Band gaps of crystals of space group Pm that contain nitrogen: calculated values

Listed below are 17 crystals of space group Pm that contain nitrogen with their band gaps. These are calculated values, obtained with PBE in VASP 6.6.1. The calculations used crystal structures that had previously been relaxed with PBEsol. Unlike the other columns, the mean atomic mass is taken from the formula rather than from the calculations.

```
crystal	mean atomic mass (u)	band gap (eV)
Si5GeN8	23.2	4.10
Si3Ge3N8	29.6	3.31
Al5Ga3N8	28.5	3.23
SiGe5N8	35.9	2.55
Al2InBN4	29.5	2.30
ZrHfSi4N8	35.3	2.29
Si2Ge3SnN8	36.1	2.19
HfTiSi4N8	32.2	1.99
Y2GaBN4	39.3	1.78
HfSi4CN8	29.6	1.73
Ta3Al3N8	52.6	1.49
V3Al3N8	24.7	0.48
Mg2SiSnN4	31.4	0.22
Ti3Nb2Cr3N8	37.3	0.00
AlIn2SbN2	67.7	0.00
Hf3Nb2Cr3N8	61.8	0.00
AlGa2BAs2N2	44.4	0.00
```

Crystals with a higher mean atomic mass tend, on the whole, to have a smaller band gap. This does not hold for SiGe5N8 and V3Al3N8. The mean atomic mass of SiGe5N8 is higher, at 35.9 u against 24.7 u, but its band gap is larger, at 2.55 eV against 0.48 eV. The 4 crystals that contain germanium have a mean band gap of 3.04 eV, the others one of 1.19 eV.

As a rule, the band gaps from PBE fall below the measured values.